For 14 films that contain indium, the mean nearest-neighbour distance and surface energy were calculated with PET-OMAD-S in UPET 0.3.1, and the results are collected in the table.

```
crystal	crystal structure	film	mean nearest-neighbour distance (Å)	surface energy (J/m²)
Al3In(0001)	P6_3/mmc	12.8 Å	2.8885	0.66
Li5In4(11-20)	P-3m1	4.7 Å	2.8606	0.56
GaIn2Sb3(11-20)	P3m1	6.8 Å	2.7300	0.44
In3Sb2P(100)	I-4m2	9.1 Å	2.6777	0.45
In3AsP2(100)	I-4m2	8.4 Å	2.5436	0.63
AlGaInAs3(110)	C222_1	16.5 Å	2.5158	1.10
V2In(110)	I4/mmm	6.7 Å	2.4876	1.79
AlIn4AsP4(11-20)	R3m	6.2 Å	2.4804	0.71
AlIn4P5(100)	I-4	18.5 Å	2.4632	0.99
ZnIn4P4S(11-20)	R3m	6.2 Å	2.4495	0.67
Ga3InAs2P2(010)	Cm	8.0 Å	2.3851	0.69
AlGa2In2P5(010)	Cm	4.0 Å	2.3369	0.68
YScIn2N4(010)	C2/m	6.7 Å	2.1530	1.94
GaInN2(010)	Cm	8.4 Å	1.9614	1.49
```

The surface energy ranges from 0.44 J/m² for GaIn2Sb3(11-20) to 1.94 J/m² for YScIn2N4(010). The surface energy and the mean nearest-neighbour distance broadly move in opposite directions: where the surface energy is higher, the mean nearest-neighbour distance is mostly smaller. V2In(110) and AlGa2In2P5(010) go against this tendency. The surface energy of V2In(110) is higher (1.79 J/m² against 0.68 J/m²), while its mean nearest-neighbour distance is larger: 2.4876 Å against 2.3369 Å. On average, the surface energy is 0.69 J/m² for the 7 crystals that contain phosphorus and 1.14 J/m² for the rest.